The table lists the volume per atom and effective electron mass of 8 crystals of four elements, which we calculate with BLYP+D3(BJ) in SIESTA 5.4.2.

```
crystal            volume per atom (Å³)  electron mass (mₑ)
Mg2SiGeO6 (R3)                    9.492               0.421
GaInCu2O4 (P-6m2)                12.849               0.435
Sr6GeCO2 (Imm2)                  23.596               0.256
Zn3TeSeS (Imm2)                  23.763               0.107
Mg2ZnCdSe4 (P3m1)                25.760               0.141
Mg3TeSeS (Imm2)                  26.496               0.231
Cd3TeSeS (Imm2)                  29.477               0.068
Mg2ZnCdTe4 (P3m1)                32.170               0.128
```

Of all crystals listed, Mg2ZnCdTe4 shows the largest volume per atom, at 32.170 Å³, while Mg2SiGeO6 shows the smallest, at 9.492 Å³. A larger effective electron mass largely goes together with a smaller volume per atom, though not for every pair of crystals.

Compared with Zn3TeSeS, Mg3TeSeS has a larger effective electron mass (0.231 mₑ against 0.107 mₑ) but a larger volume per atom (26.496 Å³ against 23.763 Å³), contrary to the trend. Separating the 3 crystals that contain oxygen from the rest gives mean values of volume per atom of 15.312 Å³ and 27.533 Å³, respectively.